This table lists the density, entropy at 298 K and elastic constant C44 of 8 crystals of two elements, calculated with r2SCAN in VASP 6.6.1.

```
crystal             density (g/cm³)  entropy at 298 K (J/(K·mol of atoms))  C44 (GPa)
TiAl (P4/mmm)                 3.872                                   23.6      124.4
Al2O3 (R-3c)                  3.994                                    9.8      154.1
SiO2 (Pa-3)                   4.546                                    8.0      234.3
InAs (zinc blende)            5.526                                   38.4       38.3
V2In (I4/mmm)                 7.535                                   29.5      111.5
HgTe (P3_221)                 8.316                                   56.3       14.9
VMo (CsCl type)               8.508                                   26.6       39.7
TaW (Fd-3m)                  18.006                                   35.1       69.0
```

At 234.3 GPa, the elastic constant C44 of SiO2 is the highest elastic constant C44 here. The lowest elastic constant C44 is that of HgTe, at 14.9 GPa. The entropy at 298 K and the elastic constant C44 mostly move in opposite directions, so a higher entropy at 298 K usually means a lower elastic constant C44. V2In and VMo go against the trend. With 29.5 J/(K·mol of atoms) against 26.6 J/(K·mol of atoms), V2In has the higher entropy at 298 K, yet its elastic constant C44 of 111.5 GPa is higher than the 39.7 GPa of VMo.